Calculations with PBEsol in VASP provided the distance to the site's neighbours and substitution energy for the 9 point defects in crystals that contain antimony in the following table.

| crystal | crystal structure | defect | mean distance to neighbours (Å) | substitution energy (eV) |
|---|---|---|---|---|
| Mo3Sb7 | Im-3m | Ge-doped, cell of 40 atoms | 2.85 | 0.5 |
| AlGaIn2Sb4 | R3m | Si-doped, cell of 32 atoms | 2.67 | 1.1 |
| Al2Ga3SbAs4 | R3m | Si-doped, cell of 30 atoms | 2.40 | 1.2 |
| InAlSb2 | R3m | S-doped, cell of 28 atoms | 2.58 | 0.0 |
| GaAlSb2 | Pm | Si-doped, cell of 24 atoms | 2.65 | 1.2 |
| AlGa2Sb2As | P2_1 | Zn-doped, cell of 24 atoms | 2.58 | 0.4 |
| AlIn2Sb2As | P3m1 | Mg-doped, +2% biaxial strain in the (0001) plane, cell of 24 atoms | 2.74 | 0.1 |
| Y2CoAgSb2 | R3m | Mg-doped, cell of 24 atoms | 2.91 | 1.6 |
| Al3Ga3Sb4As2 | Cm | Cd-doped, cell of 24 atoms | 2.69 | 0.6 |

In this set of crystals, the substitution energy does not follow the distance to the site's neighbours in any clear way. Of all entries, Mg-doped Y2CoAgSb2 has the highest substitution energy (1.6 eV) and S-doped InAlSb2 the lowest (0.0 eV). All defects here carry no charge. Their energies refer to atoms exchanged with the pure elements.